Maximum shift of a host atom and outward shift of the neighbours across titanium vacancies in crystals that contain nitrogen

All values in the following table come from SevenNet-l3i5 calculations in SevenNet and give the maximum shift of a host atom and outward shift of the neighbours of 15 titanium vacancies in crystals that contain nitrogen.

```
crystal	crystal structure	defect	max. shift of a host atom (Å)	mean outward shift of neighbours (Å)
Ti2AlN	P6_3/mmc	Ti vacancy, cell of 31 atoms	0.091	0.06
Hf2Ti2C3N	R-3m	Ti vacancy, cell of 31 atoms	0.084	0.08
Hf2TiNb3N6	P3m1	Ti vacancy, cell of 47 atoms	0.110	0.08
Ti2NbCN2	Amm2	Ti vacancy (site 1 of 4), cell of 23 atoms	0.101	0.08
Ti3CN2	I4/mmm	Ti vacancy (next to 4 C and 2 N), cell of 29 atoms	0.147	0.08
HfTi2N3	I4/mmm	Ti vacancy, cell of 29 atoms	0.147	0.10
Zr2Ti2CN3	R3m	Ti vacancy (next to 6 N), cell of 31 atoms	0.116	0.11
ZrTi4N5	I4/m	Ti vacancy, cell of 29 atoms	0.148	0.11
ZrHfTiN3	P3m1	Ti vacancy, cell of 23 atoms	0.115	0.11
ZrHf2TiN4	C2/m	Ti vacancy, cell of 31 atoms	0.125	0.12
HfTiN	Cmmm	Ti vacancy, cell of 23 atoms	0.175	0.13
TiGa3N4	Pm-3m	Ti vacancy, cell of 31 atoms	0.398	0.13
Ti2N	P4_2/mnm	Ti vacancy, cell of 23 atoms	0.176	0.14
ZrTi7N4	Amm2	Ti vacancy (site 2 of 4), cell of 23 atoms	0.194	0.14
TiSiN2O	Cc	Ti vacancy, cell of 39 atoms	0.802	0.27
```

On the whole, the outward shift of the neighbours follows the maximum shift of a host atom: where the maximum shift of a host atom is larger, the outward shift of the neighbours tends to be larger too. The Ti vacancy in Ti3CN2 and the Ti vacancy in ZrHfTiN3 break the pattern: the Ti vacancy in Ti3CN2 has the larger maximum shift of a host atom of the two (0.147 Å versus 0.115 Å), and still its outward shift of the neighbours (0.08 Å) is smaller than that of the Ti vacancy in ZrHfTiN3 (0.11 Å). Looking at the maximum shift of a host atom, the values span from 0.084 Å for the Ti vacancy in Hf2Ti2C3N to 0.802 Å for the Ti vacancy in TiSiN2O.